Here are the ionisation energy, electron affinity and band gap for 12 films with (010) faces. All values were calculated with HSEsol, using VASP. These values were computed on structures that had already been relaxed with PBE.

| crystal | crystal structure | film | ionisation energy (eV) | electron affinity (eV) | band gap (eV) |
|---|---|---|---|---|---|
| ScAlGaN3(010) | Imm2 | 4.4 Å | 5.07 | 2.14 | 2.9 |
| YScInN3(010) | Imm2 | 9.5 Å | 4.57 | 2.21 | 2.4 |
| Sr2Si(010) | Pnma | 7.7 Å | 2.90 | 2.64 | 0.3 |
| SiGe(010) | Cm | 6.0 Å, H-capped | 5.22 | 3.12 | 2.1 |
| HfTiO4(010) | P2_1/m | 7.3 Å | 8.53 | 3.50 | 5.0 |
| Sn2Sb2Se5(010) | Cm | 11.8 Å | 5.28 | 3.76 | 1.5 |
| Sb2Te2Se(010) | Cm | 8.4 Å | 5.38 | 3.99 | 1.4 |
| SiO2(010) | Pna2_1 | 14.2 Å | 9.36 | 4.00 | 5.4 |
| BiSeI(010) | Pnma | 6.3 Å | 6.13 | 4.03 | 2.1 |
| Al2InAs3(010) | Imm2 | 12.4 Å | 5.61 | 4.12 | 1.5 |
| Al3InSb2P2(010) | Cm | 10.6 Å | 5.63 | 4.21 | 1.4 |
| Cu2SnS3(010) | Cc | 17.4 Å | 5.69 | 4.95 | 0.7 |

The smallest electron affinity belongs to ScAlGaN3(010), at 2.14 eV. The largest belongs to Cu2SnS3(010), at 4.95 eV. There is a general tendency for the electron affinity and the ionisation energy to rise together, though not in every case.

Al2InAs3(010) and HfTiO4(010) go against this. The electron affinity of Al2InAs3(010) is larger (4.12 eV against 3.50 eV), but its ionisation energy is lower than that of HfTiO4(010) (5.61 eV against 8.53 eV). Of Al3InSb2P2(010) and SiO2(010), Al3InSb2P2(010) has the larger electron affinity, 4.21 eV to 4.00 eV, and still its ionisation energy (5.63 eV) is lower than that of SiO2(010) (9.36 eV). So this pair breaks the tendency too. Although SiO2(010) and BiSeI(010) are close in electron affinity (4.00 eV against 4.03 eV), their ionisation energies are well apart, at 9.36 eV and 6.13 eV.